### Calculated lattice parameter c and mean nearest-neighbour distance of crystals of space group P31m that contain carbon

For each of the 6 crystals of space group P31m that contain carbon below, the lattice parameter c and mean nearest-neighbour distance were calculated with PET-OMAD-S+D3(BJ), using UPET.

```
crystal  c (Å)  mean nearest-neighbour distance (Å)
ZrSi5C6  5.040                                 1.89
Si5SnC6  5.143                                 1.89
GeSn5C6  5.690                                 2.08
Si5PbC6  5.181                                 1.90
Si5GeC6  5.064                                 1.88
Ge5SnC6  5.351                                 1.98
```

Where the mean nearest-neighbour distance is larger, the lattice parameter c is usually larger too, although the relation is not strict. Compare ZrSi5C6 and Si5GeC6: the mean nearest-neighbour distance is larger for ZrSi5C6 (1.89 Å as opposed to 1.88 Å), yet the lattice parameter c of ZrSi5C6 is smaller, at 5.040 Å against 5.064 Å. Of the crystals listed, GeSn5C6 has the largest mean nearest-neighbour distance (2.08 Å) and Si5GeC6 the smallest (1.88 Å).